For 8 crystals with the zinc-blende structure that contain nitrogen, the table gives the volume per atom and band gap, all calculated in the unnamed plane-wave code at the HSE06 level.

| crystal | volume per atom (Å³) | band gap (eV) |
|---|---|---|
| InN | 15.5 | 0.5 |
| ZnN | 11.8 | 0.0 |
| GaN | 11.4 | 3.0 |
| AlN | 10.4 | 4.6 |
| NiN | 9.7 | 0.0 |
| MnN | 9.4 | 0.4 |
| CoN | 9.2 | 0.0 |
| BN | 5.8 | 5.8 |

Here the band gap falls steadily as one element moves down its group: BN 5.8 eV, AlN 4.6 eV, GaN 3.0 eV, InN 0.5 eV. Knowing the band gap of a crystal here doesn't tell you much about its volume per atom.